**Computed electron affinity and minimum direct gap of films that contain tellurium**

The table contains 12 films that contain tellurium together with their electron affinity and minimum direct gap, which were calculated with HSE06@PBE in GPAW. Before these calculations, all structures had been relaxed with PBE.

\begin{tabular}{lrrrr}
\hline
crystal & crystal structure & film & electron affinity (eV) & minimum direct gap (eV) \\
\hline
Ge4SnTe4S(010) & Cm & 8.4 Å & 3.8 & 1.303 \\
Zn2TeS(11-20) & R3m & 4.1 Å & 2.9 & 3.524 \\
Pb2TeS(110) & P4/mmm & 9.5 Å & 4.0 & 0.610 \\
As2Te3(100) & C2/m & 13.9 Å & 4.2 & 0.964 \\
GeSn2Te2Se(010) & P2\_1/m & 6.5 Å & 3.9 & 1.139 \\
AgSbTeSe(11-20) & P3m1 & 8.5 Å & 4.0 & 1.531 \\
Ge3TeSeS(010) & Cm & 10.0 Å & 4.1 & 1.103 \\
ZnCdTe2(11-20) & R3m & 6.8 Å & 3.5 & 2.255 \\
Li2Te(311) & antifluorite & 11.8 Å & 2.2 & 3.047 \\
MgCdTe2(11-20) & P3m1 & 7.0 Å & 3.3 & 2.799 \\
Ge2Sn2Te3Se(010) & Cm & 8.6 Å & 3.8 & 1.144 \\
Na2Te(110) & antifluorite & 7.8 Å & 2.5 & 2.733 \\
\hline
\end{tabular}

Crystals with a larger minimum direct gap tended to have a smaller electron affinity. An exception to this was AgSbTeSe(11-20): its minimum direct gap (1.531 eV) was larger than that of Ge2Sn2Te3Se(010) (1.144 eV), but its electron affinity (4.0 eV) was larger than that of Ge2Sn2Te3Se(010) (3.8 eV). The 4 crystals that contain selenium had a mean electron affinity of 3.9 eV, while the mean for the remaining crystals was 3.3 eV. As2Te3(100) came out with the largest electron affinity, 4.2 eV, and Li2Te(311) with the smallest electron affinity, 2.2 eV.